**Results for films that contain aluminium: ionisation energy, minimum direct gap and electron affinity**

This memo covers 12 films that contain aluminium. For each one the table gives ionisation energy, minimum direct gap and electron affinity, as calculated with HSEsol in VASP. The crystal structures had been relaxed beforehand with PBE.

<table>
<tr><th>crystal</th><th>crystal structure</th><th>film</th><th>ionisation energy (eV)</th><th>minimum direct gap (eV)</th><th>electron affinity (eV)</th></tr>
<tr><td>Al2O3(10-11)</td><td>R-3c</td><td>6.0 Å</td><td>9.51</td><td>6.52</td><td>3.00</td></tr>
<tr><td>AlN(10-10)</td><td>wurtzite</td><td>10.8 Å</td><td>6.55</td><td>3.88</td><td>2.75</td></tr>
<tr><td>AlB2N3(100)</td><td>Imm2</td><td>6.8 Å</td><td>6.49</td><td>3.72</td><td>2.96</td></tr>
<tr><td>AlP(110)</td><td>zinc blende</td><td>3.9 Å</td><td>6.58</td><td>3.19</td><td>3.55</td></tr>
<tr><td>Al2AsP(11-20)</td><td>P3m1</td><td>7.9 Å</td><td>6.16</td><td>2.47</td><td>3.69</td></tr>
<tr><td>Sc2AlInN4(11-20)</td><td>P3m1</td><td>8.7 Å</td><td>5.11</td><td>2.41</td><td>2.70</td></tr>
<tr><td>GaAlAs2(11-20)</td><td>R3m</td><td>8.1 Å</td><td>5.64</td><td>2.07</td><td>3.92</td></tr>
<tr><td>AlInSbP(11-20)</td><td>P3m1</td><td>8.6 Å</td><td>5.58</td><td>1.83</td><td>3.75</td></tr>
<tr><td>AlIn2As3(11-20)</td><td>P3m1</td><td>8.5 Å</td><td>5.56</td><td>1.69</td><td>3.87</td></tr>
<tr><td>AlGaSbAs(11-20)</td><td>P3m1</td><td>6.3 Å</td><td>5.53</td><td>1.46</td><td>4.53</td></tr>
<tr><td>Al2InP3(11-20)</td><td>P3m1</td><td>6.0 Å</td><td>6.05</td><td>1.31</td><td>4.78</td></tr>
<tr><td>YAl2N3(10-10)</td><td>P-3m1</td><td>13.4 Å</td><td>2.85</td><td>1.15</td><td>1.71</td></tr>
</table>

The minimum direct gap is largest for Al2O3(10-11), at 6.52 eV, and smallest for YAl2N3(10-10), at 1.15 eV. In most cases a higher ionisation energy goes along with a larger minimum direct gap. Al2InP3(11-20) and Sc2AlInN4(11-20) are a case where it does not hold. Al2InP3(11-20) has 6.05 eV for ionisation energy and Sc2AlInN4(11-20) has 5.11 eV, yet the minimum direct gap of Al2InP3(11-20) is smaller, at 1.31 eV against 2.41 eV.